Crystals that contain oxygen and their formation energy, bulk modulus and Young's modulus

This page gathers formation energy, bulk modulus and Young's modulus for 6 crystals that contain oxygen. None of these numbers are measured. They come from MACE-MPA-0+D3(BJ) calculations run in MACE 0.3.16. Unlike the other columns, the mean atomic mass is taken from the formula and not from the calculations.

\begin{tabular}{lrrrrr}
\hline
crystal & structure & formation energy (eV/atom) & bulk modulus (GPa) & Young's modulus (GPa) & mean atomic mass (u) \\
\hline
YAlO3 & cubic perovskite & -3.4593 & 202.54 & 337.0 & 33 \\
ScAl3O6 & Cm & -3.1245 & 184.46 & 175.3 & 22 \\
NaLiTa2O6 & R3 & -2.8721 & 124.37 & 195.7 & 49 \\
Na2CaZrO4 & P1 & -2.8422 & 90.37 & 149.5 & 30 \\
Li2CdSiO4 & C222\_1 & -2.3533 & 80.02 & 86.5 & 27 \\
MgZnO2 & Pmn2\_1 & -2.2133 & 133.71 & 116.2 & 30 \\
\hline
\end{tabular}

The highest bulk modulus in the table belongs to YAlO3 (202.54 GPa). The lowest bulk modulus belongs to Li2CdSiO4 (80.02 GPa). Crystals with a higher Young's modulus tend to have a higher bulk modulus as well, though not in every case. The tendency does not hold for NaLiTa2O6 and ScAl3O6. The Young's modulus of NaLiTa2O6 is 195.7 GPa and that of ScAl3O6 is 175.3 GPa, but the bulk modulus of NaLiTa2O6 (124.37 GPa) is lower than that of ScAl3O6 (184.46 GPa).